The table below holds the density of states near the Fermi level, density and mean nearest-neighbour distance of 11 crystals that contain ruthenium, obtained from PBEsol calculations performed in GPAW 26.7.0.

```
crystal	DOS within 0.2 eV of the Fermi level (states/eV per atom)	density (g/cm³)	mean nearest-neighbour distance (Å)
Ni3RuSi2Ge2 (Pm)	0.3	7.71	2.333
PdPt2RuSi2Ge2 (Pm)	0.3	11.00	2.430
Ru3SnC (Pm-3m)	0.3	10.88	2.191
La2AlRuO6 (P4/mmm)	0.4	7.28	2.061
Al3NiCuRu (Amm2)	0.4	6.64	2.520
RuSbO3 (P4mm)	0.4	7.28	2.025
LuRuB (P-62m)	0.7	11.60	2.453
Rh2Ru (Immm)	0.9	12.57	2.646
RuMo7 (Im-3m)	1.0	10.62	2.697
PtRhRu2 (P4mm)	1.1	15.03	2.647
NiAgRu2 (I4/mmm)	1.3	11.42	2.590
```

A larger mean nearest-neighbour distance mostly goes with a higher density of states near the Fermi level. Compared with RuSbO3, Ni3RuSi2Ge2 has a larger mean nearest-neighbour distance, 2.333 Å against 2.025 Å, and nevertheless a lower density of states near the Fermi level, 0.3 states/eV per atom against 0.4 states/eV per atom.